PBE calculations in the unnamed code supplied the defect formation energy, outward shift of the neighbours and maximum shift of a host atom of the 10 zinc vacancies in the following table.

```
crystal,crystal structure,defect,defect formation energy (eV),mean outward shift of neighbours (Å),max. shift of a host atom (Å)
ZnPb,CsCl type,"Zn vacancy, cell of 31 atoms",-0.127,-0.012,0.06
Mg6Zn2BN,P4/mmm,"Zn vacancy, cell of 39 atoms",0.338,0.098,0.16
Zn4Cd4Te7S,Cm,"Zn vacancy (site 2 of 4), cell of 31 atoms",2.053,0.022,0.26
Zn4Cd3HgSe8,R3m,"Zn vacancy (site 2 of 2), cell of 31 atoms",3.052,-0.065,0.30
Zn7HgSe2S6,Cm,"Zn vacancy (site 5 of 7), cell of 31 atoms",3.341,-0.068,0.17
Zn3Cd2SeS4,R3m,"Zn vacancy (next to 4 S), cell of 39 atoms",3.885,0.073,0.10
MgZn2O3,P2/m,"Zn vacancy (site 3 of 3), cell of 47 atoms",3.903,0.136,0.14
Zn2GeSnN4,Pc,"Zn vacancy (site 2 of 2), cell of 31 atoms",4.818,0.157,0.19
ZnCdO2,Pmm2,"Zn vacancy, +1% biaxial strain in the (100) plane, cell of 31 atoms",5.280,0.442,0.48
MgZn3O4,P3m1,"Zn vacancy (site 1 of 3), cell of 31 atoms",5.422,0.183,0.22
```

On the whole, the defect formation energy is higher where the outward shift of the neighbours is larger. A departure from this is found for the Zn vacancy in Mg6Zn2BN and the Zn vacancy in Zn7HgSe2S6. Although the outward shift of the neighbours of the Zn vacancy in Mg6Zn2BN is larger (0.098 Å versus −0.068 Å), its defect formation energy is lower (0.338 eV versus 3.341 eV). Dividing the table by whether the crystals contain oxygen gives a mean outward shift of the neighbours of 0.254 Å for the 3 that do and 0.029 Å for those that do not. The Zn vacancy in ZnCdO2 shows the largest outward shift of the neighbours in the table (0.442 Å), the Zn vacancy in Zn7HgSe2S6 the smallest (−0.068 Å). Each defect is neutral, and its energy is referred to the pure elements as the source or sink of atoms.